Band gaps computed for a set of crystals of space group C2/m

The band gaps given here for 11 crystals of space group C2/m are results of G0W0@PBE calculations run in VASP. Structure relaxation had been done separately with PBEsol. Unlike the other columns, the mean atomic mass is not calculated but taken from the formula.

\begin{tabular}{lrr}
\hline
crystal & mean atomic mass (u) & band gap (eV) \\
\hline
BaSn2PbS4 & 88.8 & 1.184 \\
Mg2CdHg3O6 & 71.6 & 2.808 \\
SiGe3 & 61.5 & 0.809 \\
GeSn3O8 & 46.4 & 2.422 \\
TaAlO4 & 45.3 & 6.218 \\
Si2Ge & 42.9 & 0.985 \\
Nb2O5 & 38.0 & 3.593 \\
Ga2O3 & 37.5 & 4.130 \\
HfSi3O8 & 32.6 & 5.636 \\
Si3SnO8 & 27.6 & 5.717 \\
Li5TaO5 & 26.9 & 5.832 \\
\hline
\end{tabular}

The band gap ranges from 0.809 eV for SiGe3 to 6.218 eV for TaAlO4. A higher mean atomic mass mostly goes with a smaller band gap in this table. The tendency does not hold for Mg2CdHg3O6 and Si2Ge. Although Mg2CdHg3O6 has a higher mean atomic mass, 71.6 u against 42.9 u, its band gap of 2.808 eV is larger than the 0.985 eV of Si2Ge. The mean band gap is 4.545 eV for the 8 crystals that contain oxygen and 0.993 eV for the others.